# Calculated elastic constant C44, effective electron mass, elastic constant C33 and elastic constant C13 in crystals that contain selenium

Here 8 crystals that contain selenium are listed with elastic constant C44, effective electron mass, elastic constant C33 and elastic constant C13. These values were calculated in GPAW with PBE.

| crystal | C44 (GPa) | electron mass (mₑ) | C33 (GPa) | C13 (GPa) |
|---|---|---|---|---|
| Mg2TeSe (P-6m2) | 18 | 0.3 | 110 | 27 |
| K2CdSiSe4 (I-4) | 11 | 0.3 | 19 | 18 |
| SrAgSeCl (P4/nmm) | 15 | 0.2 | 51 | 28 |
| ZnAg2SiSe4 (I-4) | 21 | 0.1 | 61 | 44 |
| Ba3Te2Se (P-6m2) | 17 | 0.5 | 61 | 18 |
| Na3PSe4 (P-42_1c) | 6 | 0.6 | 33 | 14 |
| Cd2SeS (P3m1) | 14 | 0.1 | 81 | 34 |
| MgZn2Se2S (I-4m2) | 30 | 0.1 | 79 | 46 |

A higher elastic constant C13 mostly goes with a smaller effective electron mass. This is a tendency, not a strict rule.